This table holds band gap, formation energy and volume per atom of 16 crystals of space group Cm, all worked out by calculation in Quantum ESPRESSO with PBE.

| crystal | band gap (eV) | formation energy (eV/atom) | volume per atom (Å³) |
|---|---|---|---|
| In5Sb2As2P | 0.00 | -0.1722 | 31.452 |
| HfSnC2 | 1.80 | 0.2395 | 16.276 |
| Ni3Sn2Bi2 | 0.00 | -0.0763 | 19.945 |
| Bi7As3 | 0.00 | 0.0441 | 32.560 |
| LiSbSe2 | 0.21 | -0.6228 | 24.539 |
| Al6PN5 | 0.60 | -1.0768 | 12.072 |
| Ba3SrPb4 | 0.00 | -0.5858 | 41.240 |
| Si2GeC5 | 1.20 | 0.2696 | 9.622 |
| Y2In3BAs6 | 0.00 | -0.3215 | 26.838 |
| ScInN2 | 1.46 | -0.7899 | 15.190 |
| ZnBeO2 | 2.68 | -2.0319 | 9.340 |
| Al5GaInAs6P | 1.12 | -0.4409 | 23.918 |
| La4Lu2ScAlO12 | 3.54 | -3.3467 | 14.352 |
| Zr2HfMoC4 | 0.00 | -0.7031 | 12.123 |
| BaSr3Pb4 | 0.00 | -0.5618 | 38.676 |
| AlGa4P4N | 0.44 | -0.3760 | 18.760 |

Of the crystals listed, Ba3SrPb4 has the largest volume per atom (41.240 Å³). The smallest belongs to ZnBeO2 (9.340 Å³). Crystals with a larger volume per atom mostly have a smaller band gap. Al5GaInAs6P goes against this. Its volume per atom is larger than that of Zr2HfMoC4 (23.918 Å³ against 12.123 Å³), yet its band gap is larger (1.12 eV against 0.00 eV). Among the crystals, the 3 that contain carbon average 12.674 Å³ in volume per atom. The others average 23.760 Å³. Volumes from PBE tend to be a little larger than measured ones. Densities are therefore slightly too low.